Table of work function and density of states near the Fermi level for films that contain nitrogen

The values in the following table are the work function and density of states near the Fermi level of 13 films that contain nitrogen. I obtained them from PBE calculations carried out in SIESTA. The structures used here had been relaxed beforehand with LDA, not with the method of the calculations themselves.

| crystal | crystal structure | film | work function (eV) | DOS within 0.2 eV of the Fermi level (states/eV per atom) |
|---|---|---|---|---|
| Nb2GaN3(11-20) | – | 9 Å, Ga at the surface | 4.51 | 0.26 |
| WN(11-20) | WC type | 8.5 Å | 4.13 | 0.49 |
| TaNb2N3(11-20) | – | 9 Å, Ta at the surface | 4.05 | 0.55 |
| WMoN2(11-20) | P3m1 | 4.2 Å | 3.86 | 0.46 |
| TiMoN2(11-20) | P-6m2 | 7.1 Å | 3.69 | 0.76 |
| NbN(11-20) | – | 9 Å, Nb at the surface | 3.63 | 0.55 |
| HfNbN2(11-20) | P-3m1 | 4.5 Å | 3.41 | 0.69 |
| ZrHf3N4(100) | Imm2 | 6.2 Å | 3.28 | 0.61 |
| ZrHfN2(11-20) | P-6m2 | 6.2 Å | 3.15 | 0.57 |
| HfTiTaN3(11-20) | P3m1 | 9.2 Å | 2.97 | 0.48 |
| HfTi5N6(100) | C2/m | 13.5 Å | 2.85 | 0.39 |
| Sc2VN3(10-10) | P-3m1 | 5.2 Å | 2.53 | 0.51 |
| ZrTiN2(10-10) | R-3m | 3.6 Å | 2.13 | 0.66 |

Knowing the density of states near the Fermi level of a crystal in this table tells little about its work function. A mean work function of 3.90 eV for the 4 crystals that contain niobium stands against a mean of 3.18 eV for all others.